Crystals of space group P-1: calculated band gap and effective electron mass

Below are the calculated band gap and effective electron mass of 6 crystals of space group P-1. All values come from PBE+D3(BJ) calculations in Quantum ESPRESSO.

| crystal | band gap (eV) | electron mass (mₑ) |
|---|---|---|
| LiBH8O7 | 4.07 | 2.359 |
| AlInAg2Cl8 | 1.89 | 0.584 |
| BiPF10 | 1.78 | 1.776 |
| P2S3 | 1.69 | 1.020 |
| As2S3 | 1.52 | 0.625 |
| HgSbS3 | 0.77 | 0.214 |

As a tendency, the effective electron mass is larger for the crystals with a larger band gap. The tendency fails for AlInAg2Cl8 and P2S3. Although AlInAg2Cl8 has the larger band gap, 1.89 eV against 1.69 eV, its effective electron mass of 0.584 mₑ is smaller than the 1.020 mₑ of P2S3. The largest effective electron mass belongs to LiBH8O7 (2.359 mₑ). The smallest belongs to HgSbS3 (0.214 mₑ).